Using VASP 6.6.1 with HSE06, I obtained Debye temperature, shear modulus and lattice parameter a for 9 crystals of space group P3m1. These are listed in the table.

| crystal | elastic Debye temperature (K) | shear modulus (GPa) | a (Å) |
|---|---|---|---|
| GaAlN2 | 754 | 123 | 3.14 |
| MgZnO2 | 500 | 49 | 3.27 |
| AlAgS2 | 350 | 35 | 3.52 |
| YBiO3 | 317 | 42 | 3.74 |
| MgZnS2 | 352 | 26 | 3.92 |
| GaInP2 | 364 | 44 | 4.00 |
| Cd2SeS | 204 | 17 | 4.26 |
| CaMg2AsP | 446 | 42 | 4.29 |
| SrMg2AsP | 400 | 41 | 4.35 |

I find the highest shear modulus for GaAlN2 (123 GPa) and the lowest for Cd2SeS (17 GPa). Sorting by shear modulus shows a tendency: the crystals with a higher shear modulus mostly have a higher Debye temperature. This does not hold for YBiO3 and MgZnS2. Although YBiO3 has the higher shear modulus (42 GPa against 26 GPa), its Debye temperature of 317 K is lower than that of MgZnS2, 352 K.